The effective hole mass, effective electron mass, formation energy and mean nearest-neighbour distance of crystals that contain barium

Using PBE in GPAW, I worked out the effective hole mass, effective electron mass, formation energy and mean nearest-neighbour distance for 10 crystals that contain barium, and these calculated values make up the table below. Whether each of these crystals can be made is not something this type of calculation can show, and some of them exist only on paper.

| crystal | hole mass (mₑ) | electron mass (mₑ) | formation energy (eV/atom) | mean nearest-neighbour distance (Å) |
|---|---|---|---|---|
| BaCd2AsP (P4mm) | 0.3 | 0.210 | -0.52 | 2.7863 |
| BaSr2AsP (P4mm) | 3.0 | 0.283 | -0.92 | 2.9965 |
| BaLi2S2 (P-3m1) | 0.7 | 0.664 | -1.61 | 2.5838 |
| BaSn2PbO6 (Amm2) | 1.6 | 0.222 | -1.76 | 2.1833 |
| BaSrMgTeO6 (F-43m) | 1.2 | 0.345 | -2.27 | 2.1460 |
| BaTiAl2O6 (P4/mmm) | 1.8 | 0.971 | -2.48 | 2.0054 |
| BaCaO2 (P-6m2) | 0.9 | 0.657 | -2.53 | 2.5634 |
| BaHfAl2O6 (R32) | 1.1 | 0.534 | -2.80 | 2.0159 |
| BaZrAl2O6 (R32) | 1.1 | 0.859 | -2.82 | 2.0165 |
| BaSrTi2O6 (P4mm) | 1.4 | 0.636 | -3.09 | 2.0841 |

The mean nearest-neighbour distance and the effective hole mass do not appear to be related in any obvious way here. The 3 crystals that contain strontium have a mean effective hole mass of 1.9 mₑ, whereas the others have a mean of 1.1 mₑ. The effective hole mass is largest for BaSr2AsP, at 3.0 mₑ, and smallest for BaCd2AsP, at 0.3 mₑ.